### Distance to the site's neighbours and change in volume per atom of point defects in crystals that contain lanthanum

The distance to the site's neighbours and change in volume per atom tabulated here were calculated for 11 point defects in crystals that contain lanthanum. The calculations used PBEsol and were run in VASP 6.6.1.

```
crystal   crystal structure                      defect  mean distance to neighbours (Å)  change in volume (%)
LaAgPb5              P4/mmm  Hf-doped, cell of 28 atoms                            3.363                 -1.46
LaH2F                P6/mmm                     6.25% O                            2.389                  0.89
La                 P6_3/mmc                    2.78% Lu                            3.601                 -0.93
LaCuO2                 R-3m  Ni-doped, cell of 32 atoms                            1.760                 -0.10
LaGa2Pt3             P6/mmm                      25% Al                            2.551                 -0.14
LaAsTe                 Pnma                      25% Se                            2.542                  1.26
La3In8Pb               Pmmm                    12.5% Cd                            3.316                 -0.30
LaYP2O8               I-4m2                      25% Ge                            1.754                  2.93
LaC2                 I4/mmm   S-doped, cell of 24 atoms                            1.707                  1.57
LaCu2Si2             I4/mmm  As-doped, cell of 25 atoms                            2.510                  0.58
LaB6                  Pm-3m                    8.33% Al                            2.025                 10.72
```

There is a general tendency for the change in volume per atom to be smaller where the distance to the site's neighbours is larger, although the pattern is not strict. An exception is LaAsTe with 25% Se compared with Ni-doped LaCuO2: although the distance to the site's neighbours of LaAsTe with 25% Se is larger (2.542 Å against 1.760 Å), its change in volume per atom is larger (1.26 % against -0.10 %). LaB6 with 8.33% Al and S-doped LaC2 also run against the tendency, in that the larger distance to the site's neighbours belongs to LaB6 with 8.33% Al (2.025 Å, against 1.707 Å for S-doped LaC2), while the change in volume per atom of LaB6 with 8.33% Al, 10.72 %, is larger than the 1.57 % found for S-doped LaC2. The distance to the site's neighbours ranges from 1.707 Å for S-doped LaC2 up to 3.601 Å for La with 2.78% Lu.